**Calculated gap between filled and empty levels and defect formation energy of point defects in crystals that contain silicon**

The following table contains the calculated gap between filled and empty levels and defect formation energy for 14 point defects in crystals that contain silicon. All values were obtained with PBE in Quantum ESPRESSO.

| crystal | crystal structure | defect | gap between filled and empty levels (eV) | defect formation energy (eV) |
|---|---|---|---|---|
| Si4Sn | Cm | O interstitial, cell of 31 atoms | 0.6 | -2.9 |
| HfSi2SnO8 | Cmm2 | H interstitial, cell of 25 atoms | 0.0 | 1.6 |
| Si6GeC5 | P31m | H interstitial, cell of 37 atoms | 0.0 | 2.1 |
| Si2GeN4 | I-42d | Ge-on-Si antisite, cell of 28 atoms | 2.9 | 2.4 |
| Si2Sn | Imm2 | Si vacancy (next to 2 Si and 2 Sn), cell of 29 atoms | 0.0 | 2.6 |
| SiGe3O8 | C2 | O vacancy (site 1 of 4), cell of 23 atoms | 3.7 | 2.9 |
| TiSiO4 | I-4m2 | Ti interstitial, −1.5% biaxial strain in the (001) plane, cell of 25 atoms | 0.3 | 3.0 |
| SiGeO4 | P2_1/c | Ge-on-Si antisite, cell of 36 atoms | 2.6 | 3.1 |
| ZnSiN2 | P3m1 | Si interstitial, cell of 37 atoms | 0.6 | 3.5 |
| Mg4ZrSi2SnN8 | P1 | Sn-on-Si antisite (site 2 of 2), cell of 32 atoms | 2.2 | 3.8 |
| Si3Ge3N8 | P-6 | N vacancy (next to 1 Ge and 2 Si), cell of 27 atoms | 0.0 | 4.2 |
| Si4GeC5 | R3m | Si vacancy (site 3 of 4), cell of 39 atoms | 0.3 | 7.0 |
| Si3GeSn2N8 | Pm | Sn vacancy (site 2 of 2), cell of 27 atoms | 0.1 | 7.2 |
| Si3N4 | P31c | Si interstitial, cell of 29 atoms | 0.8 | 8.3 |

Within this table, the gap between filled and empty levels could not be predicted from the defect formation energy.

All defects were neutral, and their energies refer to atoms exchanged with the pure elements.